## Crystals that contain hafnium: densities of states near the Fermi level

For 9 crystals that contain hafnium, the table lists densities of states near the Fermi level as calculated at the WC level in PySCF. All structures used here had first been relaxed with PBEsol. The mean atomic mass needs no calculation. I derived it from the formula of each crystal.

| crystal | mean atomic mass (u) | DOS within 0.2 eV of the Fermi level (states/eV per atom) |
|---|---|---|
| Ba3Hf3Al2 (P-4m2) | 125.2 | 1.2 |
| HfRh3 (Cu3Au type) | 121.8 | 0.8 |
| HfCu (CsCl type) | 121.0 | 1.2 |
| HfSi (Pnma) | 103.3 | 0.2 |
| HfTaCN (P4/mmm) | 96.4 | 0.3 |
| HfMoSe5 (I4mm) | 95.6 | 0.6 |
| HfC (rock salt) | 95.3 | 0.1 |
| HfTa2Si4Ge2 (C222) | 88.7 | 0.2 |
| HfTiCN (P4/mmm) | 63.1 | 0.3 |

On the whole, the density of states near the Fermi level rises with the mean atomic mass, though not for every pair. HfSi and HfMoSe5 go against this: HfSi has the higher mean atomic mass of the two (103.3 u against 95.6 u), yet its density of states near the Fermi level is lower (0.2 states/eV per atom against 0.6 states/eV per atom). With mean atomic mass values of 95.6 u and 95.3 u, HfMoSe5 and HfC are almost equal in this respect, yet their density of states near the Fermi level differs clearly: 0.6 states/eV per atom against 0.1 states/eV per atom.